# A table of crystals that contain indium with their effective electron mass and band gap

Calculations with LAK in VASP give the effective electron mass and band gap for the 7 crystals that contain indium in the table below. We did not relax the structures with the same method: that step had already been done with PBE+D3(BJ). Calculations of this kind do not tell us whether all of these crystals can actually be made. Some of them exist only on paper.

| crystal | structure | electron mass (mₑ) | band gap (eV) |
|---|---|---|---|
| Ga2In2Se3S | R3m | 0.17 | 1.1 |
| GaIn3TeSe3 | P3m1 | 0.12 | 0.8 |
| LiInNCl | R3m | 0.23 | 1.7 |
| In2SeS | C2/m | 0.27 | 1.2 |
| GaIn3TeSe3 | Cm | 0.14 | 1.0 |
| In2SeS | P-3m1 | 0.16 | 1.3 |
| In4TeSeS2 | P3m1 | 0.14 | 0.9 |

There is a tendency for the band gap and the effective electron mass to rise together: crystals with a larger band gap usually have a larger effective electron mass. LiInNCl and In2SeS (C2/m) go against this. Although LiInNCl has the larger band gap of the two (1.7 eV and 1.2 eV), its effective electron mass of 0.23 mₑ is smaller than the 0.27 mₑ of In2SeS (C2/m).